Calculated values of formation energy, density and volume per atom are given below for 6 crystals that contain nitrogen. All calculations used r2SCAN+SOC and were run in the unnamed plane-wave code.

```
crystal   structure  formation energy (eV/atom)  density (g/cm³)  volume per atom (Å³)
TiMo3CN3       P3m1                       -0.72              8.1                  10.0
NbMo3CN3       P3m1                       -0.62              8.8                  10.3
Sc2TiN3       P-3m1                       -2.12              4.7                  10.6
ZrMo3CN3       P3m1                       -0.64              8.4                  10.6
Sc2HfN3       P-3m1                       -2.16              7.5                  11.4
Sc2ZrN3       P-3m1                       -2.15              5.3                  11.6
```

At the top of the range for formation energy is NbMo3CN3, with -0.62 eV/atom. At the bottom is Sc2HfN3, with -2.16 eV/atom. On the whole, crystals with a higher density also have a higher formation energy. Sc2HfN3 and Sc2TiN3 are an exception: the density of Sc2HfN3 is higher (7.5 g/cm³ against 4.7 g/cm³), but its formation energy of -2.16 eV/atom is lower than that of Sc2TiN3 (-2.12 eV/atom). Averaged over the 3 crystals that contain molybdenum, the formation energy is -0.66 eV/atom. For the others the mean is -2.14 eV/atom.